**Formation energy, band gap and mean nearest-neighbour distance of crystals that contain aluminium**

I calculated the formation energy, band gap and mean nearest-neighbour distance of 16 crystals that contain aluminium with LDA. The program used was CP2K. The results are collected in the table.

| crystal | structure | formation energy (eV/atom) | band gap (eV) | mean nearest-neighbour distance (Å) |
|---|---|---|---|---|
| LaAlO3 | R-3c | −3.661 | 3.767 | 2.0048 |
| ScAl2N3 | P3m1 | −1.755 | 2.838 | 1.9069 |
| Al5InN6 | C2/m | −1.269 | 3.253 | 1.9827 |
| Al3GaInN5 | R3m | −1.182 | 1.207 | 1.9041 |
| AlIn3S4 | I-42m | −0.717 | 0.000 | 2.5010 |
| YAlSi | Cmcm | −0.703 | 0.000 | 2.7000 |
| AlPS4 | I222 | −0.682 | 1.960 | 2.0815 |
| Ca2AlSb | Amm2 | −0.666 | 0.000 | 2.9475 |
| Al6AsP5 | Pmm2 | −0.611 | 1.253 | 2.3568 |
| Al3GaP4 | Cc | −0.584 | 1.460 | 2.3471 |
| AlGaIn2As3P | Cm | −0.305 | 0.449 | 2.4471 |
| TiAl3 | Pmm2 | −0.270 | 0.000 | 2.7407 |
| Sc2Al2GaSb5 | Imm2 | −0.255 | 0.721 | 2.6672 |
| Al4Cu | I4/mmm | −0.083 | 0.000 | 2.6545 |
| Zn5Al3 | F222 | 0.031 | 0.000 | 2.7108 |
| Al3Cd5 | F222 | 0.114 | 0.000 | 2.8401 |

In most cases, a larger mean nearest-neighbour distance goes with a smaller band gap. The trend does not hold for LaAlO3 and Al3GaInN5. LaAlO3 has a mean nearest-neighbour distance of 2.0048 Å, while Al3GaInN5 has 1.9041 Å. However, LaAlO3 has a band gap of 3.767 eV, which is larger than the 1.207 eV of Al3GaInN5. Sc2Al2GaSb5 and AlIn3S4 also do not follow the tendency. Of the two, Sc2Al2GaSb5 has the larger mean nearest-neighbour distance, 2.6672 Å compared with 2.5010 Å. Its band gap, however, is larger. It is 0.721 eV for Sc2Al2GaSb5 and 0.000 eV for AlIn3S4. Ca2AlSb has a mean nearest-neighbour distance of 2.9475 Å. This is the largest mean nearest-neighbour distance in the table. Al3GaInN5 has the smallest mean nearest-neighbour distance, at 1.9041 Å. ScAl2N3 has a mean nearest-neighbour distance of 1.9069 Å, and Al3GaInN5 has 1.9041 Å. These are nearly the same. Their values of band gap, 2.838 eV and 1.207 eV, are clearly different.